Formation energy and density of crystals that contain platinum

For 12 crystals that contain platinum, the table gives the formation energy and density as calculated with RPBE in SIESTA. Unlike the other values, the mean atomic mass follows directly from the formula.

| crystal | structure | formation energy (eV/atom) | density (g/cm³) | mean atomic mass (u) |
|---|---|---|---|---|
| LiPtClO6 | P312 | −0.04 | 5.27 | 37 |
| Co2Ni2PtSi3 | Pm | −0.25 | 8.39 | 64 |
| Fe2Ni9Pt | P4/mmm | −0.09 | 9.79 | 70 |
| NiPtSi2 | Pm | −0.52 | 9.10 | 77 |
| PdPtSi2 | Pm | −0.54 | 9.56 | 89 |
| Pd4PtRuSi3 | Pm | −0.54 | 10.02 | 90 |
| Fe2Pd9Pt | P4/mmm | −0.11 | 11.47 | 105 |
| PdPtSi | Pm | −0.64 | 12.22 | 110 |
| PtSi | Pnma | −0.62 | 11.88 | 112 |
| Pt4Si3Ge | Pm | −0.57 | 12.05 | 117 |
| PtIrSi | Pm | −0.48 | 15.42 | 138 |
| Nb7Pt6 | R-3m | −0.48 | 13.41 | 140 |

Most crystals that have a higher mean atomic mass also show a higher density. One departure is seen for NiPtSi2, whose mean atomic mass of 77 u is higher than the 70 u of Fe2Ni9Pt, while its density of 9.10 g/cm³ is lower than the 9.79 g/cm³ of Fe2Ni9Pt. A larger volume per atom explains why NiPtSi2 falls behind Fe2Ni9Pt in density despite heavier atoms. The volumes per atom are 14.1 Å³ for NiPtSi2 and 11.8 Å³ for Fe2Ni9Pt. Keep in mind that the calculations do not tell us which of these crystals can be made. Some of them exist only on paper.